# Point defects in crystals that contain oxygen, calculated gap between filled and empty levels and maximum atomic spin moment

The table below lists the gap between filled and empty levels and maximum atomic spin moment of 9 point defects in crystals that contain oxygen, calculated with MS0 in VASP. Structure relaxation had been done in advance, with r2SCAN.

| crystal | crystal structure | defect | gap between filled and empty levels (eV) | max. spin moment of an atom (μB) |
|---|---|---|---|---|
| MgSiO3 | C2/c | Sb-doped, cell of 60 atoms | 0.957 | 0.22 |
| Ta2O5 | Cmmm | 25% Pd | 0.192 | 0.29 |
| Cd2SnO4 | Pbam | Ag-doped, cell of 28 atoms | 0.614 | 0.43 |
| Mg6NiO8 | Fm-3m | Mg vacancy, cell of 29 atoms | 0.000 | 0.33 |
| LaAlO3 | R-3c | Ti-doped, cell of 40 atoms | 0.000 | 0.93 |
| ZrSiO4 | I4_1/a | B-doped, cell of 60 atoms | 0.076 | 0.19 |
| BiSeO | I4/mmm | As-doped, cell of 30 atoms | 0.000 | 0.19 |
| KNbO3 | Amm2 | Ge-doped, cell of 40 atoms | 0.000 | 0.14 |
| In2Si2O7 | C2/m | Ti-doped, cell of 44 atoms | 0.766 | 0.90 |

For the 3 crystals that contain silicon, the mean gap between filled and empty levels came to 0.600 eV, compared with 0.134 eV for the others. Sorting the crystals by maximum atomic spin moment did not bring the gap between filled and empty levels into any clear order.